# Values of mean nearest-neighbour distance and longitudinal speed of sound obtained for crystals that contain phosphorus

For 11 crystals that contain phosphorus, the mean nearest-neighbour distance and longitudinal speed of sound were calculated with LDA using CP2K 2026.2, and the results are given in the following table.

| crystal | structure | mean nearest-neighbour distance (Å) | longitudinal speed of sound (km/s) |
|---|---|---|---|
| GaBP2 | R3m | 2.055 | 7.682 |
| PNO | I2_12_12_1 | 1.573 | 6.684 |
| Ga2PN | P-4m2 | 2.089 | 6.607 |
| GaP | zinc blende | 2.339 | 6.240 |
| AlInP2 | P-4m2 | 2.403 | 5.931 |
| AlGa2As2P | P3m1 | 2.390 | 5.637 |
| AlGaIn2As2P2 | Fmm2 | 2.433 | 5.090 |
| InP | wurtzite | 2.527 | 4.869 |
| In6SbAsP4 | C222 | 2.568 | 4.424 |
| Cd2AsP3 | C2 | 2.338 | 4.314 |
| In2SbP | R-3m | 2.795 | 3.943 |

On the whole, where the mean nearest-neighbour distance was larger, the longitudinal speed of sound was lower. Compared with Cd2AsP3, AlInP2 had a larger mean nearest-neighbour distance, 2.403 Å against 2.338 Å, and yet a higher longitudinal speed of sound, 5.931 km/s against 4.314 km/s, contrary to the tendency. No crystal in the table exceeded GaBP2 in longitudinal speed of sound (7.682 km/s), and none fell below In2SbP (3.943 km/s). Averaged over the 5 crystals that contain indium, the longitudinal speed of sound was 4.851 km/s, and over the remaining ones 6.194 km/s. The crystals GaP and Cd2AsP3 had nearly the same mean nearest-neighbour distance (2.339 Å and 2.338 Å) but clearly different values of longitudinal speed of sound (6.240 km/s and 4.314 km/s).